## The ionisation energy and minimum direct gap of films with (010) faces that contain sulfur

Using VASP with HSE06, the ionisation energy and minimum direct gap were computed for 11 films with (010) faces that contain sulfur. The table below summarises the results. Prior to these calculations, PBEsol had been used to relax the crystal structures.

```
crystal           crystal structure    film  ionisation energy (eV)  minimum direct gap (eV)
KHS(010)                     P2_1/m   9.7 Å                   5.687                      4.2
Bi2Sb2Te3S3(010)                 Cm   4.1 Å                   5.465                      2.2
Si2P2S(010)                  Cmc2_1  12.5 Å                   6.017                      2.1
Zn3Hg2SeS4(010)                Imm2   7.9 Å                   5.848                      1.9
CuAgS(010)                     Cmcm  13.5 Å                   5.485                      1.7
Mg2SnS3(010)                   Immm  13.7 Å                   4.560                      1.6
Bi4Te3S3(010)                    Cm   8.4 Å                   5.277                      1.6
GeSn4Te2S3(010)                 R3m   8.3 Å                   4.815                      1.4
Ge2TeS(010)                      Cm   8.0 Å                   5.103                      1.3
ZnHg2Te2S(010)                 Imm2   8.8 Å                   5.291                      1.3
Ge3Te2S(010)                     Cm   6.1 Å                   4.940                      1.0
```

On the whole, where the ionisation energy was higher, the minimum direct gap was larger too. Compared with Mg2SnS3(010), Ge2TeS(010) had a higher ionisation energy, 5.103 eV against 4.560 eV, and yet a smaller minimum direct gap, 1.3 eV against 1.6 eV, contrary to the tendency.

The tendency was likewise broken by Si2P2S(010) relative to KHS(010). With 6.017 eV, the ionisation energy of Si2P2S(010) was higher than the 5.687 eV of KHS(010), whereas the minimum direct gap of Si2P2S(010) was smaller, at 2.1 eV compared with 4.2 eV. Of the crystals in the table, Si2P2S(010) had the highest ionisation energy, at 6.017 eV, and Mg2SnS3(010) the lowest, at 4.560 eV. The 3 crystals that contain germanium had a mean ionisation energy of 4.953 eV, compared with 5.454 eV for the others.